### Band gaps of crystals of space group Amm2

Calculations with r2SCAN+D4 in VASP supply the band gaps of 8 crystals of space group Amm2, which the following table sets side by side. All calculations start from crystal structures that PBEsol has already relaxed. One column, the mean atomic mass, stands apart: the formula determines it, not the calculations.

| crystal | mean atomic mass (u) | band gap (eV) |
|---|---|---|
| MgZnCd2O4 | 47.3 | 0.8 |
| Al5Ag3 | 57.3 | 0.0 |
| MgZn3O4 | 35.6 | 1.8 |
| ZnCd2CuO4 | 52.2 | 0.1 |
| In3Cu3Ag4 | 96.7 | 0.0 |
| NaLi2O3 | 14.1 | 2.6 |
| In5Ag3 | 112.2 | 0.0 |
| NaLi2S3 | 22.2 | 0.6 |

Split the table in two: 3 crystals contain silver and average a band gap of 0.0 eV, and the remaining ones average 1.2 eV. The table shows an opposing tendency: a higher mean atomic mass usually goes with a smaller band gap. Compare MgZnCd2O4 with NaLi2S3. The mean atomic mass is higher for MgZnCd2O4, 47.3 u against 22.2 u, and still the band gap of MgZnCd2O4 is larger: 0.8 eV against 0.6 eV.